The table below lists the mean nearest-neighbour distance and work function of 9 films with (100) faces. All values were calculated with r2SCAN in the unnamed plane-wave code.

\begin{tabular}{lrrrr}
\hline
crystal & crystal structure & film & mean nearest-neighbour distance (Å) & work function (eV) \\
\hline
Mo2SiGe(100) & – & 10 Å, Mo at the surface & 2.50 & 4.301 \\
KNi2Se2(100) & I4/mmm & 3.9 Å & 2.45 & 4.445 \\
Sr2As(100) & I4/mmm & 11.9 Å & 3.19 & 2.453 \\
VWN2(100) & Imm2 & 8.4 Å & 2.05 & 4.583 \\
BaCuAgGe2(100) & – & 9 Å, Cu at the surface & 2.67 & 3.456 \\
V8N(100) & P4\_2/mnm & 8.6 Å & 2.20 & 4.760 \\
ZrTiSi2(100) & P2\_1/m & 5.1 Å & 2.58 & 3.713 \\
Al4Cu3(100) & C2/m & 13.1 Å & 2.57 & 4.379 \\
Al7Cu9Pt2(100) & – & 9 Å, Pt at the surface & 2.42 & 4.486 \\
\hline
\end{tabular}

When the crystals are compared, those with a larger work function usually show a smaller mean nearest-neighbour distance, though there may be exceptions. V8N(100) and VWN2(100) go against this tendency. V8N(100) has the larger work function of the two (4.760 eV against 4.583 eV), but its mean nearest-neighbour distance (2.20 Å) is larger than that of VWN2(100) (2.05 Å). Sr2As(100) has the largest mean nearest-neighbour distance in the table (3.19 Å), while the smallest mean nearest-neighbour distance belongs to VWN2(100) (2.05 Å).